This table gives calculated mean nearest-neighbour distance, band gap, work function and surface energy for 11 films that contain arsenic. The method is PBEsol, and the calculations were done in VASP.

\begin{tabular}{lrrrrrr}
\hline
crystal & crystal structure & film & mean nearest-neighbour distance (Å) & band gap (eV) & work function (eV) & surface energy (J/m²) \\
\hline
ZrNi4As2(001) & P4\_2/mnm & 7.4 Å & 2.37 & 0.000 & 4.596 & 1.87 \\
ZrAs(11-20) & P6\_3/mmc & 9.5 Å & 2.61 & 0.000 & 3.972 & 1.64 \\
Ca3Ag3AsP2(10-10) & P-62m & 18.1 Å & 2.70 & 0.000 & 2.392 & 1.08 \\
KMnFeAs2(110) & Cmme & 9.7 Å & 2.50 & 0.000 & 3.676 & 1.05 \\
SrPd2As2(100) & P4/nmm & 6.6 Å & 2.62 & 0.000 & 4.066 & 0.91 \\
LiMnAs(100) & P4/nmm & 7.6 Å & 2.39 & 0.000 & 3.328 & 0.87 \\
SnAs(110) & rock salt & 6.1 Å & 2.81 & 0.000 & 4.606 & 0.72 \\
MnAsO3(11-20) & R3m & 8.2 Å & 1.84 & 0.000 & 5.257 & 0.62 \\
ZnSiSbAs(11-20) & R3m & 6.1 Å & 2.42 & 0.000 & 5.002 & 0.61 \\
In3AsPN(100) & Imm2 & 8.0 Å & 2.35 & 0.000 & 4.796 & 0.61 \\
Ga5Sb4As(010) & Cm & 6.4 Å & 2.57 & 0.000 & 4.718 & 0.59 \\
\hline
\end{tabular}

Where the work function is larger, the surface energy is mostly lower. Compare ZrNi4As2(001) with LiMnAs(100). With 4.596 eV against 3.328 eV, ZrNi4As2(001) has the larger work function. Its surface energy, however, is higher, at 1.87 J/m² against 0.87 J/m².